**Crystals that contain calcium: minimum direct gaps**

Here are 6 crystals that contain calcium. Their minimum direct gaps were calculated with revTPSS in VASP 6.6.1. Relaxation was done separately, with PBE. Mean atomic masses are from the formulas, not from the runs.

```
crystal	mean atomic mass (u)	minimum direct gap (eV)
CaH2 (Pnma)	14	4.3
SrCaTi2O6 (P4/mmm)	32	2.2
SrCaTiSnO6 (I-4)	39	3.0
CaMgSi2O6 (C2/c)	22	5.0
CaTi2PbO6 (P4/mmm)	44	2.1
CaTiO3 (I4/mcm)	27	2.4
```

Where the minimum direct gap is larger, the mean atomic mass is mostly lower. An exception: SrCaTiSnO6 has a larger minimum direct gap than SrCaTi2O6 (3.0 eV, 2.2 eV), and still its mean atomic mass is higher (39 u, 32 u). The largest minimum direct gap belongs to CaMgSi2O6 (5.0 eV) and the smallest to CaTi2PbO6 (2.1 eV).